For 15 point defects in crystals that contain germanium I calculated the distance to the site's neighbours and change in volume per atom with PET-OMat-S, running the calculations in UPET. The results are in the table that follows.

| crystal | crystal structure | defect | mean distance to neighbours (Å) | change in volume (%) |
|---|---|---|---|---|
| SiGe5N8 | Pm | C-doped, cell of 28 atoms | 1.876 | 0.947 |
| Si3GeC2 | C222_1 | N-doped, cell of 24 atoms | 1.961 | -0.355 |
| Si11Ge3 | Imm2 | 9.09% B | 2.147 | -5.818 |
| GeSn3C2 | P6_3mc | 16.7% Ga | 2.159 | -4.686 |
| Si7GeC6 | Imm2 | 14.3% In | 2.236 | 7.377 |
| YCo2Ge2 | I4/mmm | Fe-doped, cell of 25 atoms | 2.325 | 0.165 |
| SiGe3Sn4 | P3m1 | B-doped, +3% biaxial strain in the (0001) plane, cell of 32 atoms | 2.396 | -0.992 |
| Si5Ge | Imm2 | 4% As | 2.448 | 0.351 |
| Si9Ge7 | Pm | Al-doped, cell of 32 atoms | 2.451 | 0.862 |
| SiGeSn | P3m1 | 25% As | 2.512 | 0.911 |
| SiGe | Imm2 | 10% As | 2.515 | 0.514 |
| Ge7C | Cm | 14.3% Al | 2.553 | -0.122 |
| GeTe | R3m | 12.5% Sb | 2.981 | 1.690 |
| Sc2GeTe4 | I-4m2 | Ga-doped, cell of 35 atoms | 3.010 | 0.565 |
| Ac4LiHgGe2 | R-3m | Al-doped, cell of 32 atoms | 3.325 | -0.249 |

There is no clear tendency linking the distances to the site's neighbours and the changes in volume per atom of these crystals. The mean distance to the site's neighbours is 2.282 Å for the 9 crystals that contain silicon and 2.725 Å for all other crystals here. The distance to the site's neighbours ranges from 1.876 Å for C-doped SiGe5N8 to 3.325 Å for Al-doped Ac4LiHgGe2.